### Ionisation energy, band gap and electron affinity in a set of single layers

For 7 single layers, the table lists the ionisation energy, band gap and electron affinity as computed with WC. I ran all calculations in PySCF. For the crystal structures, I relied on a prior relaxation performed with PBE+D3(BJ).

| crystal | ionisation energy (eV) | band gap (eV) | electron affinity (eV) |
|---|---|---|---|
| TiSe2 | 6.1 | 0.462 | 5.6 |
| PtSe2 | 5.7 | 1.361 | 4.3 |
| MoSe2 | 5.4 | 1.571 | 3.8 |
| WSe2 | 5.1 | 1.645 | 3.4 |
| PtSnSe4 | 5.4 | 0.842 | 4.6 |
| MoS2 | 6.0 | 1.808 | 4.2 |
| PtSnS4 | 6.1 | 1.277 | 4.8 |

As a rule, though not without exceptions, the crystals with a larger electron affinity are also those whose ionisation energy is higher. Compare PtSnSe4 and MoS2. The electron affinity of PtSnSe4 is larger (4.6 eV against 4.2 eV), but its ionisation energy is lower (5.4 eV against 6.0 eV), contrary to the tendency.